## Crystals that contain silicon: band gaps

For 6 crystals that contain silicon, the band gaps were calculated with PBEsol in PySCF and are given in the table. Structures had been relaxed with PBE before these calculations. The formula alone determines the mean atomic mass given in the table.

| crystal | structure | mean atomic mass (u) | band gap (eV) |
|---|---|---|---|
| Si2Sn3C3 | P3m1 | 56 | 0.00 |
| Si3Sn2C5 | P3m1 | 38 | 0.68 |
| Si5GeC6 | P3m1 | 24 | 1.89 |
| SiO2 | rutile | 20 | 4.85 |
| SiO2 | P4_2/mnm | 20 | 4.88 |
| SiGe | Pmma | 50 | 0.27 |

Where the band gap is larger, the mean atomic mass is mostly lower. The 3 crystals that contain carbon have a mean band gap of 0.86 eV, the others one of 3.33 eV.